The following table holds calculated band gap and lattice parameter c for 6 crystals of space group Pmmn that contain nitrogen. The calculations used rev-vdW-DF2 and were run in VASP. Mean atomic masses are given by the formula of each crystal and are not calculated results.

| crystal | mean atomic mass (u) | band gap (eV) | c (Å) |
|---|---|---|---|
| AlBN2 | 16.45 | 3.4 | 5.052 |
| InBN2 | 38.41 | 0.6 | 5.612 |
| GaInN2 | 53.14 | 0.3 | 6.185 |
| ScBN2 | 20.95 | 0.0 | 5.745 |
| InPN2 | 43.45 | 0.0 | 7.732 |
| BSbN2 | 40.15 | 0.0 | 7.221 |

The largest lattice parameter c in the table belongs to InPN2, the smallest lattice parameter c to AlBN2. A larger lattice parameter c is, for the most part, accompanied by a smaller band gap. The tendency does not hold for GaInN2 and ScBN2. Although GaInN2 has a larger lattice parameter c (6.185 Å, compared with 5.745 Å), its band gap is larger: 0.3 eV against 0.0 eV.